We calculated the bulk modulus and lattice parameter a of 6 crystals of space group Pmn2_1 at the PBE level with GPAW. The values are listed in the table below. The mean atomic mass is fixed by the chemical formula and is therefore not a result of the calculations.

| crystal | bulk modulus (GPa) | a (Å) | mean atomic mass (u) |
|---|---|---|---|
| RuAsP | 167.5 | 2.95 | 68.99 |
| NiRuGe2 | 161.9 | 3.19 | 76.26 |
| HfNF | 127.0 | 3.33 | 70.50 |
| In2SeS | 18.4 | 4.08 | 85.17 |
| In2TeS | 15.1 | 4.24 | 97.32 |
| GaInSb2 | 40.0 | 4.52 | 107.02 |

- RuAsP shows the highest bulk modulus of all entries, 167.5 GPa. At the other end of the range lies In2TeS, with 15.1 GPa.
- As a rule, though not in every case, the lattice parameter a is smaller for crystals whose bulk modulus is higher.
- A comparison of GaInSb2 and In2SeS runs against this tendency. GaInSb2 has the higher bulk modulus of the two (40.0 GPa against 18.4 GPa), while its lattice parameter a (4.52 Å) is larger than that of In2SeS (4.08 Å).
- Averaged over the 3 crystals that contain indium, the bulk modulus is 24.5 GPa. For the other crystals the average is 152.1 GPa.